# Mean nearest-neighbour distance, band gap and ionisation energy of films that contain fluorine

I calculated mean nearest-neighbour distance, band gap and ionisation energy for 12 films that contain fluorine with PBE, using GPAW. The results are collected in the table below.

| crystal | crystal structure | film | mean nearest-neighbour distance (Å) | band gap (eV) | ionisation energy (eV) |
|---|---|---|---|---|---|
| BaClF(100) | P4/nmm | 11.1 Å | 2.796 | 4.9 | 6.1 |
| BaCdSbF(100) | P4/nmm | 7.0 Å | 2.718 | 0.5 | 3.2 |
| YTeF(100) | P4/nmm | 12.2 Å | 2.545 | 0.9 | 4.6 |
| Cd2SnF6(100) | I4/mmm | 5.9 Å | 2.321 | 1.7 | 5.8 |
| CaF2(010) | Pnma | 7.3 Å | 2.268 | 6.6 | 8.0 |
| K2TiF6(10-10) | P-3m1 | 5.0 Å | 2.087 | 4.8 | 7.2 |
| K2SiBrF5(110) | – | 12 Å, Br at the surface | 2.048 | 1.6 | 4.1 |
| Si3F(111) | – | 10 Å, H-capped, F at the surface | 2.000 | 0.9 | 6.6 |
| ZnF2(110) | rutile | 6.8 Å | 1.991 | 3.4 | 8.5 |
| KNaGeF6(110) | F-43m | 8.8 Å | 1.976 | 5.3 | 8.4 |
| RbAlF4(100) | P4/mbm | 7.8 Å | 1.975 | 5.9 | 7.4 |
| K2SiF6(110) | Fm-3m | 5.8 Å | 1.951 | 6.7 | 8.2 |

The largest value of ionisation energy in this set, 8.5 eV, is that of ZnF2(110). The smallest, 3.2 eV, is that of BaCdSbF(100). Sorting by ionisation energy shows a tendency: the crystals with a higher ionisation energy mostly have a larger band gap. ZnF2(110) and RbAlF4(100) are an exception. ZnF2(110) has the higher ionisation energy (8.5 eV against 7.4 eV). Yet its band gap is smaller, at 3.4 eV against 5.9 eV.